**Table of elastic constant C44, elastic constant C12 and volume per atom for crystals of three elements**

The table lists the elastic constant C44, elastic constant C12 and volume per atom of 7 crystals of three elements, calculated with PBEsol in VASP.

| crystal | structure | C44 (GPa) | C12 (GPa) | volume per atom (Å³) |
|---|---|---|---|---|
| ScInN2 | R3m | 35.13 | 113.52 | 14.833 |
| Mg3TeSe2 | P-3m1 | 40.79 | 32.86 | 22.019 |
| ScNiSb | half-Heusler | 70.11 | 63.81 | 18.324 |
| Pb5Se4S | I4/mmm | 17.74 | 58.02 | 27.891 |
| NiCuSi | half-Heusler | 20.14 | 147.42 | 12.912 |
| CoRuSi | half-Heusler | 41.79 | 192.16 | 13.384 |
| SnPb2S3 | I4/mmm | 18.94 | 62.11 | 25.006 |

The volume per atom is largest for Pb5Se4S and smallest for NiCuSi, at 27.891 Å³ and 12.912 Å³ respectively. The table shows a broad inverse relation between elastic constant C12 and volume per atom: a higher elastic constant C12 usually accompanies a smaller volume per atom. An exception is Pb5Se4S: its elastic constant C12 is higher than that of Mg3TeSe2 (58.02 GPa against 32.86 GPa), yet its volume per atom is larger (27.891 Å³ against 22.019 Å³).